Properties of crystals that contain copper: formation energy and net spin moment per atom

In the following table, 9 crystals that contain copper are compared by their formation energy and net spin moment per atom, as calculated with PBE+U in VASP.

```
crystal              formation energy (eV/atom)  net moment per atom (μB)
LaGdCu4Sn4 (P4mm)                         −0.41                      0.71
Gd4Cu5P7 (I-42m)                          −0.80                      1.77
CoCu2O3 (P2_1/m)                          −1.00                      0.00
NbNiCuO4 (P4_122)                         −1.89                      0.29
V4FeCuO12 (C2)                            −2.09                      0.28
TaV3Cu2O8 (R-3m)                          −2.25                      0.43
Cs3FeCu2F9 (P4/mmm)                       −2.48                      0.40
Na2MnCuF7 (Imma)                          −2.62                      0.27
EuAlCuF6 (P-31c)                          −3.34                      0.78
```

The largest net spin moment per atom belongs to Gd4Cu5P7 (1.77 μB), the smallest to CoCu2O3 (0.00 μB). A trend linking the formation energy to the net spin moment per atom cannot be discerned among these values. The 4 crystals that contain oxygen have a mean net spin moment per atom of 0.25 μB, compared with 0.79 μB for the rest.